### Crystals that contain silicon: computed effective electron mass and band gap

The effective electron mass and band gap of 10 crystals that contain silicon, calculated at the r2SCAN+SOC level with the unnamed code, are listed in the table. The synthesisability of these crystals is not addressed by calculations of this type, and a number of them are purely hypothetical.

| crystal | structure | electron mass (mₑ) | band gap (eV) |
|---|---|---|---|
| Cd2SiGeAs4 | I-4 | 0.05 | 0.54 |
| Cd2SiGeP4 | I-4 | 0.26 | 1.61 |
| MgCu2SiSe4 | I-42m | 0.16 | 1.20 |
| ZnSiSbAs | I2_12_12_1 | 0.09 | 0.54 |
| ZnCu2SiSeS3 | Cm | 0.21 | 1.44 |
| Si11Ge | P3m1 | 0.27 | 0.70 |
| Si5SnC6 | P3m1 | 0.47 | 1.24 |
| MgCuAgSiSe4 | I-4 | 0.16 | 1.10 |
| Si5GeC6 | P3m1 | 0.45 | 2.10 |
| BeCu2SiSeS3 | Cm | 0.42 | 1.59 |

Crystals with a larger effective electron mass tend to show a larger band gap as well. One counterexample is found in Si5SnC6, whose effective electron mass is larger than that of Cd2SiGeP4 (0.47 mₑ against 0.26 mₑ) while its band gap is smaller (1.24 eV against 1.61 eV). Another deviation is observed for Si11Ge relative to MgCu2SiSe4. The effective electron mass of Si11Ge is larger, at 0.27 mₑ compared with 0.16 mₑ, whereas its band gap is smaller, at 0.70 eV compared with 1.20 eV.